For 15 crystals of space group I-4, the density and lattice parameter a were calculated with SevenNet-0+D3(BJ) using SevenNet, and the results are given below. The mean atomic mass is not a calculated result but follows from the formula.

```
crystal     density (g/cm³)  mean atomic mass (u)  a (Å)
LiGeBO4                3.64                    22   4.51
BAsO4                  3.56                    25   4.53
ZrHfTi2O8              6.40                    41   4.95
ZrHfSiGeO8             6.78                    42   4.82
CsLiTeO4               3.83                    47   5.96
AlGaIn2N4              6.03                    48   4.77
ZnBeGeSnP4             4.16                    49   5.38
ZrHf2TiO8              7.90                    52   5.03
Li2GePbS4              3.82                    53   5.72
SrHfTiPbO6             7.91                    62   5.65
BaSrNbBiO6             6.70                    62   5.96
BaCaW2S8               4.34                    67   6.37
In2HgS4                5.20                    80   5.67
In2HgSe4               6.22                   107   5.87
In2HgTe4               6.46                   134   6.25
```

The mean atomic mass generally follows the lattice parameter a: a larger lattice parameter a mostly comes with a higher mean atomic mass. CsLiTeO4 has a larger lattice parameter a than SrHfTiPbO6 (5.96 Å against 5.65 Å), yet its mean atomic mass is lower: 47 u against 62 u. Replacing one element by the next in its group raises the lattice parameter a at each step: In2HgS4 5.67 Å, In2HgSe4 5.87 Å, In2HgTe4 6.25 Å.